Calculations with PBE, performed in GPAW, provide the density, volume per atom and formation energy of 18 crystals that contain germanium, which are shown in the table.

| crystal | density (g/cm³) | volume per atom (Å³) | formation energy (eV/atom) |
|---|---|---|---|
| NaInGeF6 (F-43m) | 3.6 | 16.5 | -2.3986 |
| ZrTiGe2O8 (P2) | 4.8 | 12.0 | -2.3428 |
| HfNbGe2O8 (I-4m2) | 6.3 | 11.9 | -2.1873 |
| GeSnO4 (P2/c) | 6.5 | 10.8 | -1.5869 |
| GePbO4 (Cmmm) | 7.9 | 12.1 | -1.1240 |
| HfTiGe2 (R-3m) | 8.2 | 18.8 | -0.5163 |
| Pd2SiGe (Pmn2_1) | 8.2 | 15.8 | -0.4870 |
| Fe8Si6GeSn (R3) | 6.9 | 12.1 | -0.2823 |
| WMoSi2Ge2 (P4/mmm) | 9.2 | 14.5 | -0.2123 |
| CoIrGe2 (P2_1) | 11.7 | 14.1 | -0.1682 |
| LiAg2Ge (Heusler) | 7.4 | 16.6 | -0.1656 |
| FeMoGe2 (P2_1) | 8.5 | 14.5 | -0.0675 |
| W2SiGe3 (Amm2) | 11.3 | 15.0 | -0.0151 |
| SiGe (Pmna) | 3.8 | 22.1 | 0.0207 |
| Ga3Ge (P6_3/mmc) | 6.1 | 19.1 | 0.0857 |
| Si3Ge3Sn2 (Pm) | 4.4 | 25.2 | 0.0962 |
| NbSi2Ge4Pb (Pm) | 6.0 | 22.3 | 0.2005 |
| Ge5C (P-62m) | 5.4 | 19.3 | 0.2894 |

A larger volume per atom usually goes together with a higher formation energy in this table. A case that does not fit is that of NaInGeF6 and Fe8Si6GeSn. The volume per atom is 16.5 Å³ for NaInGeF6 and 12.1 Å³ for Fe8Si6GeSn, and the formation energy is -2.3986 eV/atom and -0.2823 eV/atom, so the crystal with the larger volume per atom here has the lower formation energy. Although HfNbGe2O8 and Fe8Si6GeSn are almost equal in volume per atom, at 11.9 Å³ and 12.1 Å³, their formation energy differs markedly: -2.1873 eV/atom against -0.2823 eV/atom. With PBE, calculated volumes are usually a little larger than measured ones. The densities are correspondingly slightly too low.